I ran EAM calculations in LAMMPS for 12 crystals of the Cu3Au type, and the table collects the resulting Poisson's ratio and lattice parameter a.

| crystal | Poisson's ratio | a (Å) |
|---|---|---|
| Co3Cu | 0.335 | 3.56 |
| AlCu3 | 0.338 | 3.63 |
| TaCo3 | 0.339 | 3.67 |
| Cu3Ag | 0.349 | 3.76 |
| CuAg3 | 0.362 | 4.00 |
| Ag3Au | 0.362 | 4.07 |
| Cu3Pd | 0.382 | 3.70 |
| AgPt3 | 0.384 | 3.92 |
| AlPt3 | 0.385 | 3.92 |
| PdPt3 | 0.395 | 3.91 |
| Ag3Pb | 0.396 | 4.33 |
| AgAu3 | 0.403 | 4.07 |

Crystals with a higher Poisson's ratio tend to have a larger lattice parameter a as well, though this is a tendency rather than a strict rule. An example that does not fit is PdPt3 against Ag3Au: 0.395 against 0.362 in Poisson's ratio, but 3.91 Å against 4.07 Å in lattice parameter a, so the lattice parameter a of PdPt3 is smaller. At the top end of the Poisson's ratio column sits AgAu3 with 0.403. At the bottom end sits Co3Cu with 0.335.